Values of substitution energy, distance to the site's neighbours and change in volume per atom are given for 11 bismuth-doped crystals. All were calculated with PBE in GPAW.

```
crystal   crystal structure                      defect  substitution energy (eV)  mean distance to neighbours (Å)  change in volume (%)
PbSe              rock salt  Bi-doped, cell of 32 atoms                       2.0                            3.033                -0.259
Ca3TeC                Pm-3m  Bi-doped, cell of 35 atoms                       0.6                            3.518                -0.206
PbF2                   Pnma  Bi-doped, cell of 24 atoms                       2.5                            2.421                 0.341
Si2Ge3Sn              I-4m2  Bi-doped, cell of 30 atoms                       0.9                            2.745                 1.679
GaAs            zinc blende  Bi-doped, cell of 32 atoms                       1.0                            2.691                 2.322
ZrHfO4                P-4m2  Bi-doped, cell of 24 atoms                       8.1                            2.223                 3.182
Co3Sn2S2               R-3m  Bi-doped, cell of 28 atoms                       0.8                            2.739                 1.472
ZrSiC2               P6_3mc  Bi-doped, cell of 32 atoms                       4.5                            2.264                 1.260
Ge2Sn                 P-3m1  Bi-doped, cell of 24 atoms                       0.5                            2.863                 1.591
CaMgF4               P4/mmm  Bi-doped, cell of 24 atoms                       7.8                            2.492                 4.098
NaYS2                  R-3m  Bi-doped, cell of 28 atoms                       4.5                            2.825                 0.973
```

Crystals with a larger distance to the site's neighbours tend to have a lower substitution energy. An exception is Bi-doped PbSe: its distance to the site's neighbours is larger than that of Bi-doped Co3Sn2S2 (3.033 Å against 2.739 Å), but its substitution energy is higher (2.0 eV against 0.8 eV). Bi-doped Ge2Sn has the lowest substitution energy in the table, at 0.5 eV. The highest substitution energy, 8.1 eV, is found for Bi-doped ZrHfO4. Mean substitution energy: 0.7 eV for the 3 crystals that contain tin, 3.9 eV for the rest. The defects are neutral. Their energies refer to atoms exchanged with the pure elements.